Table of Poisson's ratio and Debye temperature for crystals of space group P-43m

The table holds calculated Poisson's ratio and Debye temperature. It covers 6 crystals of space group P-43m. The calculations used SevenNet-0 in SevenNet. Unlike the other columns, the mean atomic mass follows from the formula.

```
crystal     Poisson's ratio  mean atomic mass (u)  elastic Debye temperature (K)
GaIn3P4              0.2982                  67.3                         282.14
Na3Li4AgS4           0.3558                  27.7                         281.09
GaIn3As4             0.3086                  89.2                         213.73
ZnCd3Se4             0.3671                  89.8                         176.16
In4BiAs3             0.3570                 111.6                         157.80
GaIn3Sb4             0.3466                 112.7                         156.32
```

As a rule, the Debye temperature is lower where the mean atomic mass is higher. The rule is not strict. An exception: GaIn3P4 has a higher mean atomic mass than Na3Li4AgS4 (67.3 u against 27.7 u). Its Debye temperature is higher all the same (282.14 K against 281.09 K).

Series: GaIn3P4 282.14 K, GaIn3As4 213.73 K, GaIn3Sb4 156.32 K. One element is replaced by the next one down its group. Each time the Debye temperature drops. Of all entries, GaIn3P4 has the highest Debye temperature: 282.14 K. At the other end is GaIn3Sb4, with 156.32 K.